For 11 crystals that contain aluminium, the table reports volume per atom and band gap as obtained from calculations with r2SCAN+D3(BJ)-ATM. These calculations were carried out in the unnamed code.

```json
[
  {"crystal": "AlIn5As2P4 (Cm)", "volume per atom (Å³)": 25.351, "band gap (eV)": 1.2},
  {"crystal": "Th2Al (I4/mcm)", "volume per atom (Å³)": 27.837, "band gap (eV)": 0.0},
  {"crystal": "Al2In2As3P (Fmm2)", "volume per atom (Å³)": 24.551, "band gap (eV)": 1.5},
  {"crystal": "AlAgTe2 (Amm2)", "volume per atom (Å³)": 27.382, "band gap (eV)": 0.0},
  {"crystal": "Al2O3 (C2/m)", "volume per atom (Å³)": 9.306, "band gap (eV)": 5.6},
  {"crystal": "LaAlO3 (R-3c)", "volume per atom (Å³)": 10.831, "band gap (eV)": 4.4},
  {"crystal": "AlCu2Ag (P-6m2)", "volume per atom (Å³)": 15.830, "band gap (eV)": 0.0},
  {"crystal": "Al3InO6 (R-3)", "volume per atom (Å³)": 9.452, "band gap (eV)": 4.5},
  {"crystal": "Al3AsP2 (Imm2)", "volume per atom (Å³)": 21.077, "band gap (eV)": 1.8},
  {"crystal": "AlInAs2 (P-4m2)", "volume per atom (Å³)": 25.202, "band gap (eV)": 1.3},
  {"crystal": "ScAlIn2O6 (Cm)", "volume per atom (Å³)": 11.708, "band gap (eV)": 3.1}
]
```

In most cases, a larger volume per atom goes with a smaller band gap. A counterexample is found in AlInAs2 and AlCu2Ag. With 25.202 Å³ against 15.830 Å³, AlInAs2 has the larger volume per atom. With 1.3 eV against 0.0 eV, its band gap is still larger than that of AlCu2Ag. A mean band gap of 4.4 eV is found for the 4 crystals that contain oxygen. The other crystals give a mean of 0.8 eV.